The following table gives calculated values for 14 crystals that contain yttrium: the formation energy and band gap, obtained with PBE in CP2K 2026.2. The mean atomic mass is not a result of the calculations. It follows directly from the chemical formula.

```
crystal            formation energy (eV/atom)  band gap (eV)  mean atomic mass (u)
YTe (WC type)                           -1.32            0.0                 108.3
YAlIr (Imma)                            -0.84            0.0                 102.7
Y2AlAg5 (R-3m)                          -0.29            0.0                  93.0
Y2Te2S (P-6m2)                          -1.50            0.7                  93.0
BaYAu2O5 (P4/mmm)                       -1.44            0.0                  77.8
YNi (Pnma)                              -0.44            0.0                  73.8
La3YO6 (Cm)                             -3.36            3.9                  60.2
LiYHf2O6 (P4/mmm)                       -3.17            3.1                  54.9
YGaInN3 (C2/m)                          -0.42            0.4                  52.6
LaY2AlO6 (P3m1)                         -3.04            3.0                  44.0
LaYSc2O6 (P3m1)                         -3.36            3.5                  41.4
YAlN2 (P3m1)                            -1.24            1.7                  36.0
YSc4Al3N8 (Pm)                          -1.54            0.5                  28.9
YScAl2O6 (R32)                          -3.23            4.0                  28.4
```

The 3 crystals that contain lanthanum have a mean band gap of 3.5 eV. For the others, the mean is 0.9 eV. On the whole, the formation energy and the band gap move in opposite directions: where the formation energy is higher, the band gap is mostly smaller. The trend does not hold for YGaInN3 and YTe. Although YGaInN3 has the higher formation energy, -0.42 eV/atom compared with -1.32 eV/atom, its band gap of 0.4 eV is larger than that of YTe, 0.0 eV. Likewise, the tendency does not hold for YAlN2 and BaYAu2O5. YAlN2 has the higher formation energy of the two (-1.24 eV/atom, while BaYAu2O5 has -1.44 eV/atom), and yet its band gap (1.7 eV) is larger than that of BaYAu2O5 (0.0 eV).